Maximum gap near the Fermi level, change in volume per atom, maximum atomic spin moment and distance to the site's neighbours of point defects in crystals that contain oxygen

The table below lists the maximum gap near the Fermi level, change in volume per atom, maximum atomic spin moment and distance to the site's neighbours of 9 point defects in crystals that contain oxygen, all calculated with PBEsol in VASP 6.6.1.

| crystal | crystal structure | defect | max. gap near the Fermi level (eV) | change in volume (%) | max. spin moment of an atom (μB) | mean distance to neighbours (Å) |
|---|---|---|---|---|---|---|
| SiGeO4 | Cm | 25% B | 4.3 | -6.450 | 0.269 | 1.4628 |
| SiO2 | P4_32_12 | 12.5% B | 5.4 | -6.431 | 0.191 | 1.4551 |
| La2O3 | P-3m1 | Ti-doped, cell of 45 atoms | 3.4 | -0.378 | 0.505 | 2.5126 |
| GaInO3 | R32 | 16.7% N | 0.6 | 1.687 | 0.488 | 2.1069 |
| KAlSiO4 | P6_3 | 12.5% N | 3.5 | 2.258 | 0.501 | 1.7612 |
| Li3PO4 | Pmn2_1 | 8.33% Mn | 2.6 | 2.549 | 3.694 | 2.1037 |
| CaTaAlO5 | C2/c | Hg-doped, cell of 32 atoms | 2.9 | 3.276 | 0.200 | 2.1306 |
| NaLiNb2O6 | R3 | 16.7% N | 1.3 | 3.458 | 0.502 | 2.1893 |
| CO2 | Ima2 | 4.17% P | 3.0 | 4.230 | 0.408 | 1.8600 |

- The distance to the site's neighbours runs from 1.4551 Å for SiO2 with 12.5% B up to 2.5126 Å for Ti-doped La2O3.
- Maximum gap near the Fermi level and distance to the site's neighbours tend to move in opposite directions here. The crystals with a larger maximum gap near the Fermi level mostly show a smaller distance to the site's neighbours.
- Ti-doped La2O3 and GaInO3 with 16.7% N go against this. Ti-doped La2O3 has the larger maximum gap near the Fermi level of the two (3.4 eV against 0.6 eV), yet its distance to the site's neighbours is larger: 2.5126 Å against 2.1069 Å.
- For the 3 crystals that contain silicon, the distance to the site's neighbours averages 1.5597 Å. The others average 2.1505 Å.